Calculations with PBEsol in the unnamed plane-wave code gave minimum optical phonon frequency and mean nearest-neighbour distance for 9 crystals of space group P4/mmm. The table collects the results.

```
crystal,min. optical phonon at Γ (cm⁻¹),mean nearest-neighbour distance (Å)
Mg2HfNbO6,-240,2.139
BaZrFe2O6,-228,2.009
ZrZn4As2N2,-43,2.197
SrTa2SnO6,-42,2.170
NiIr3,109,2.606
TiAl5WMo,115,2.743
Ti2ZnPd,117,2.696
TaNb2WC4,123,2.209
Al7Si,135,2.799
```

A higher minimum optical phonon frequency mostly goes with a larger mean nearest-neighbour distance. This is a tendency, not a strict rule. The tendency fails for TaNb2WC4 and TiAl5WMo. The minimum optical phonon frequency is 123 cm⁻¹ for TaNb2WC4 and 115 cm⁻¹ for TiAl5WMo. The mean nearest-neighbour distance is 2.209 Å for TaNb2WC4 and 2.743 Å for TiAl5WMo, so that of TaNb2WC4 is smaller. Averaged over the 3 crystals that contain oxygen, the minimum optical phonon frequency is -170 cm⁻¹. Averaged over the others, it is 93 cm⁻¹. Imaginary phonon frequencies are listed here as negative numbers. Where one appears, the structure is not stable in this form.